**Calculated energy above the bulk and minimum direct gap of single layers**

The table below lists 6 single layers with their energy above the bulk and minimum direct gap, all calculated with PBE+D2 in Quantum ESPRESSO.

```json
[
  {"crystal": "As2O3", "energy above the bulk (J/m²)": 0.20, "minimum direct gap (eV)": 4.23},
  {"crystal": "MoS2", "energy above the bulk (J/m²)": 0.28, "minimum direct gap (eV)": 1.65},
  {"crystal": "NiO2", "energy above the bulk (J/m²)": 0.35, "minimum direct gap (eV)": 1.39},
  {"crystal": "MoTeSe", "energy above the bulk (J/m²)": 0.46, "minimum direct gap (eV)": 1.32},
  {"crystal": "MoSe2", "energy above the bulk (J/m²)": 0.38, "minimum direct gap (eV)": 1.45},
  {"crystal": "MoTe2", "energy above the bulk (J/m²)": 0.50, "minimum direct gap (eV)": 1.11}
]
```

As2O3 has the largest minimum direct gap in the table at 4.23 eV, and MoTe2 the smallest minimum direct gap at 1.11 eV. There is a tendency for the energy above the bulk to be lower where the minimum direct gap is larger. MoSe2 and NiO2 go against this: the minimum direct gap of MoSe2 is larger (1.45 eV against 1.39 eV), yet its energy above the bulk is higher (0.38 J/m² against 0.35 J/m²).